Table of Debye temperature and minimum optical phonon frequency for crystals that contain selenium

Listed here are 9 crystals that contain selenium with their Debye temperature and minimum optical phonon frequency, as calculated with PBEsol in the unnamed plane-wave code.

| crystal | structure | elastic Debye temperature (K) | min. optical phonon at Γ (cm⁻¹) |
|---|---|---|---|
| AgSbSe | Pnma | 151.94 | 17 |
| Zn4BeTe2Se3 | Imm2 | 269.91 | 45 |
| ZrZnCu2Se4 | I-4 | 184.46 | 49 |
| CdCu2SiSeS3 | Cm | 309.70 | 54 |
| PdSe2 | Pa-3 | 223.64 | 62 |
| Sr2Cu2SeSF2 | P4mm | 325.14 | 65 |
| Ga2Cu2Se3S | C2 | 298.32 | 65 |
| Sc2TeSe | R-3m | 306.15 | 123 |
| Al4SeC2S | I-4 | 588.35 | 157 |

The Debye temperature ranges from 151.94 K for AgSbSe to 588.35 K for Al4SeC2S. Where one crystal has a higher Debye temperature than another, its minimum optical phonon frequency is usually higher too. The tendency does not hold for CdCu2SiSeS3 and Ga2Cu2Se3S: with 309.70 K the Debye temperature of CdCu2SiSeS3 is higher than the 298.32 K of Ga2Cu2Se3S, while the minimum optical phonon frequency of CdCu2SiSeS3, 54 cm⁻¹, is lower than that of Ga2Cu2Se3S, 65 cm⁻¹.

Calculations of this kind do not show whether all of these crystals can be made, and some of them exist only on paper.